The band gap and ionisation energy of 6 sheets that contain aluminium were calculated with RPBE, using GPAW 26.7.0, and are given in the table.

| crystal | band gap (eV) | ionisation energy (eV) |
|---|---|---|
| Al3P2N | 1.8 | 4.70 |
| Al4P3N | 1.2 | 5.15 |
| AlP | 2.3 | 5.27 |
| Al4PN3 | 1.6 | 4.79 |
| Al2PN | 1.0 | 4.61 |
| AlN | 2.8 | 5.19 |

Crystals with a higher ionisation energy mostly have a larger band gap, with some exceptions. Al4P3N and Al3P2N go against this: Al4P3N has the higher ionisation energy (5.15 eV against 4.70 eV) but the smaller band gap (1.2 eV against 1.8 eV). AlP has the highest ionisation energy at 5.27 eV. Al2PN has the lowest ionisation energy at 4.61 eV.